The table lists the calculated minimum direct gaps of 19 crystals that contain nitrogen, obtained with PBE0 in VASP 6.6.1. The crystal structures were relaxed beforehand with PBEsol. The mean atomic mass follows directly from the composition and is not a result of the calculations.

```
crystal     structure  mean atomic mass (u)  minimum direct gap (eV)
GaB3P2N2         Amm2                 24.01                      1.3
GaInN2           P3m1                 53.14                      2.1
HfSi2N4          Imma                 41.53                      2.6
InBN2            P3m1                 38.41                      2.6
ScAlIn2N4        Cmmm                 44.70                      2.9
Al2InN3          P3m1                 35.13                      3.0
ScInN2           P3m1                 46.95                      3.2
NaTiCuN2        P-4m2                 32.48                      3.3
YGaN2           P-4m2                 46.66                      3.7
Sc2AlGa3N6       P3m1                 34.18                      3.9
Sc2GaN3         P-3m1                 33.61                      3.9
TiSiN2O            Cm                 23.99                      4.2
HfSiN2O            Cm                 50.12                      5.2
Si3Ge3N8          P-6                 29.59                      5.4
Al2B3N5            C2                 15.64                      5.9
AlN          wurtzite                 20.49                      6.3
Si3N4           I-43d                 20.04                      6.5
Si5GeN8            Pm                 23.22                      6.6
MgSiN2         Pna2_1                 20.10                      6.7
```

The largest minimum direct gap, 6.7 eV, belongs to MgSiN2, the smallest, 1.3 eV, to GaB3P2N2. Crystals with a larger minimum direct gap generally have a lower mean atomic mass. Although the minimum direct gap of HfSiN2O is larger than that of GaB3P2N2 (5.2 eV against 1.3 eV), its mean atomic mass is higher (50.12 u against 24.01 u). The 5 crystals that contain indium have a mean minimum direct gap of 2.8 eV, the others one of 4.7 eV.